Calculated values of the gap between filled and empty levels and outward shift of the neighbours are reported here for 6 point defects in crystals that contain germanium. All calculations used r2SCAN as implemented in GPAW 26.7.0.

```
crystal   crystal structure                                      defect  gap between filled and empty levels (eV)  mean outward shift of neighbours (Å)
SiGe2                  P3m1  Si vacancy (site 1 of 2), cell of 23 atoms                                     0.000                                -0.093
Ge5C3                 P-43m                 C vacancy, cell of 31 atoms                                     0.191                                 0.033
SiGe5N8                  Pm  Ge vacancy (site 1 of 5), cell of 27 atoms                                     0.539                                -0.004
SiGe3O8                Immm   O vacancy (site 1 of 3), cell of 35 atoms                                     2.383                                -0.051
Si6GeSn                 R3m                Ge vacancy, cell of 31 atoms                                     0.000                                -0.372
Si10GeSn                 Cm  Si vacancy (site 2 of 6), cell of 35 atoms                                     0.000                                -0.214
```

The table shows a tendency for gap between filled and empty levels and outward shift of the neighbours to increase together: where the gap between filled and empty levels is larger, the outward shift of the neighbours is mostly larger. The tendency does not hold for the O vacancy in SiGe3O8 and the C vacancy in Ge5C3. Although the O vacancy in SiGe3O8 has a larger gap between filled and empty levels (2.383 eV, against 0.191 eV for the C vacancy in Ge5C3), its outward shift of the neighbours of -0.051 Å is smaller than the 0.033 Å of the C vacancy in Ge5C3.